**Crystals that contain germanium and their calculated minimum direct gaps**

The values in the table come from LDA (VWN) calculations in FLEUR MaX-R8.1 and give the minimum direct gaps of 16 crystals that contain germanium. A relaxation with rev-vdW-DF2 provides the crystal structures used here. The mean atomic mass is given by the formula and is not a calculated result.

```
crystal            mean atomic mass (u)  minimum direct gap (eV)
GeBiSb3Te7 (P3m1)                 128.3                     0.15
GeSb2Te2S2 (R3m)                   90.8                     0.18
GeSe (R3m)                         75.8                     0.43
Ge2BiSbS5 (P3m1)                   70.7                     0.45
Ge3SnTeSe3 (Pm)                    87.6                     0.49
Ge4Te2SeS (Pm)                     82.1                     0.59
Ge4TeSe2S (Pm)                     76.0                     0.70
Ge3SnSe4 (Pm)                      81.6                     0.75
ScGe2SbS5 (P3m1)                   52.5                     0.79
Ge7SnSe6S2 (Pm)                    72.8                     0.80
Sc2Ge2Te5 (P-3m1)                  97.0                     0.80
Sc2Ge2O5 (P-3m1)                   35.0                     1.00
Zn2GeO3 (P3m1)                     41.9                     1.04
GeSnS2 (Pmn2_1)                    63.9                     1.10
GeS (wurtzite)                     52.3                     1.31
TiGeO4 (P-4m2)                     30.7                     1.87
```

Crystals with a higher mean atomic mass tend to have a smaller minimum direct gap, though the relation is not strict. Compared with Ge2BiSbS5, Sc2Ge2Te5 has a higher mean atomic mass, 97.0 u against 70.7 u, but a minimum direct gap that is larger, 0.80 eV against 0.45 eV. TiGeO4 has the largest minimum direct gap in the table, 1.87 eV, and GeBiSb3Te7 has the smallest, 0.15 eV.